# The refractive index and volume per atom of crystals of two elements

None of the numbers in this table were measured. They are the refractive index and volume per atom of 6 crystals of two elements, computed with r2SCAN in the unnamed code.

| crystal | structure | long-wavelength refractive index | volume per atom (Å³) |
|---|---|---|---|
| NaH | rock salt | 1.696 | 13.780 |
| GeS2 | I-42d | 2.305 | 24.229 |
| MgO2 | Pa-3 | 1.688 | 9.414 |
| BaF2 | Pnma | 1.567 | 17.876 |
| SiO2 | P6_222 | 1.508 | 13.647 |
| GaS | Pnnm | 2.518 | 22.841 |

No crystal here exceeds GeS2 in volume per atom, which reaches 24.229 Å³, and none falls below MgO2, at 9.414 Å³. As a rule of thumb, the volume per atom follows the refractive index here. A crystal whose refractive index is higher mostly has a volume per atom that is larger. Compare NaH and BaF2: the refractive index is higher for NaH (1.696, against 1.567), while the volume per atom is smaller (13.780 Å³, against 17.876 Å³).